## Notes on minimum optical phonon frequency, bulk modulus and elastic constant C11 of crystals of space group P4/mmm

The table below lists the minimum optical phonon frequency, bulk modulus and elastic constant C11 of 8 crystals of space group P4/mmm, which I calculated with MACE-MPA-0 in MACE 0.3.16. Unlike the other columns, the mean atomic mass follows directly from the formula.

```
crystal    min. optical phonon at Γ (cm⁻¹)  bulk modulus (GPa)  mean atomic mass (u)  C11 (GPa)
PdIr                                142.67              260.88                149.32      444.1
TiRu2Ge                             131.79              248.12                 80.66      399.0
CoNi9Pt2                             83.63              218.65                 81.44      304.3
NbAl5Co4                             93.63              186.72                 46.35      294.0
Ba2TaNbO6                            78.04              160.54                 64.45      297.3
CaIrSO2                            -333.16              129.09                 59.27      284.3
SrSc2PbO6                          -113.56              124.57                 48.07      218.3
Ca2CuAsO4                          -286.65               98.53                 35.33      230.7
```

On the whole, the bulk modulus is higher where the minimum optical phonon frequency is higher. NbAl5Co4 and CoNi9Pt2 go against this. NbAl5Co4 has the higher minimum optical phonon frequency of the two, 93.63 cm⁻¹ compared with 83.63 cm⁻¹, but its bulk modulus, 186.72 GPa, is lower than the 218.65 GPa of CoNi9Pt2.

For the phonons I wrote imaginary frequencies as negative values. If a structure has even one of these, it is not stable in the form given.